Using SevenNet and SevenNet-0, the bulk modulus, shear modulus and density were calculated for 11 crystals of space group P2, as listed in the table below.

```
crystal,bulk modulus (GPa),shear modulus (GPa),density (g/cm³)
LuScTa2O8,155.10,60,8.0
Y2TaNbO8,127.51,59,6.3
YScTa2O8,144.40,54,6.8
Nb2GaInO8,163.64,54,5.8
Hf2TiMoSi8,148.70,49,6.7
YScTaNbO8,137.56,48,5.9
ZrHfTiMoSi8,147.10,48,5.9
ZrHfTiGeO8,171.05,39,5.5
Na6BiSbO8,63.34,37,4.7
Zr2HfSi3O12,47.81,24,3.6
AlGaCdS4,35.45,20,3.4
```

LuScTa2O8 has the highest density in the table, at 8.0 g/cm³, and AlGaCdS4 the lowest, at 3.4 g/cm³. The density mostly rises along with the shear modulus.

It does not hold for Y2TaNbO8 and YScTa2O8. Here the crystal with the higher shear modulus, Y2TaNbO8 (59 GPa against 54 GPa), is also the one whose density is lower (6.3 g/cm³ against 6.8 g/cm³). Averaged over the 4 crystals that contain tantalum, the density is 6.8 g/cm³. For the rest it is 5.1 g/cm³.